**The longitudinal speed of sound and c-axis product of resistivity and mean free path of crystals of space group P4/nmm**

The table below lists the longitudinal speed of sound and c-axis product of resistivity and mean free path of 17 crystals of space group P4/nmm, all calculated with PBEsol in the unnamed plane-wave code.

```
crystal,longitudinal speed of sound (km/s),c-axis product of resistivity and mean free path (×10⁻¹⁶ Ω m²)
BaMgGa,3.28,82.2
LaRuC,3.84,11.8
NiPtGe,4.44,35.7
TaNb,4.57,4.3
ZrAg,4.76,15.4
HfTaN,4.80,31.5
TiTaCu,4.84,18.4
TaRuGe,4.85,12.7
YTiGa,4.86,20.7
TiCuW,5.30,16.8
WSiAs,5.35,13.4
V2Pd,5.65,21.0
NbMo,5.98,7.2
TiS,6.18,41.7
WSiGe,6.25,33.1
TaRuN,6.27,25.0
NbWC,6.38,7.7
```

The largest c-axis product of resistivity and mean free path in the table belongs to BaMgGa (82.2 ×10⁻¹⁶ Ω m²), while TaNb has the smallest (4.3 ×10⁻¹⁶ Ω m²). No clear connection between the longitudinal speed of sound and the c-axis product of resistivity and mean free path can be seen among these crystals. The mean c-axis product of resistivity and mean free path is 6.4 ×10⁻¹⁶ Ω m² among the 3 crystals that contain niobium and 27.1 ×10⁻¹⁶ Ω m² among those that do not.